For 12 crystals of space group C2/m, the density, volume per atom and formation energy were calculated with PBE using SIESTA 5.4.2, and the results are given in the following table.

```
crystal    density (g/cm³)  volume per atom (Å³)  formation energy (eV/atom)
Li2CO3               2.253                 9.075                       −1.83
Mg3ZnO4              4.251                 9.877                       −2.44
Y2Sc5N7              4.755                12.488                       −2.05
Sn6SeS5              5.084                25.899                       −0.54
LiAg3Br4             5.549                24.318                       −0.76
InAgO                6.361                20.771                       −0.33
TiNbVN3              6.584                 9.825                       −1.45
HfSnO4               6.875                14.541                       −2.49
Zr7HfC6N2            7.425                12.819                       −1.27
Au2P3                8.231                19.644                       −0.07
Ta3Nb4P7             8.288                16.190                       −0.62
ZrTa2Ga9             8.991                16.631                       −0.26
```

The formation energy ranged from −2.49 eV/atom for HfSnO4 to −0.07 eV/atom for Au2P3. Crystals with a higher formation energy tended to have a larger volume per atom as well. This tendency did not hold for TiNbVN3 and HfSnO4. Although TiNbVN3 had the higher formation energy (−1.45 eV/atom against −2.49 eV/atom), its volume per atom of 9.825 Å³ was smaller than the 14.541 Å³ of HfSnO4.

It is known that PBE tends to overestimate volumes slightly, and the densities are correspondingly slightly underestimated.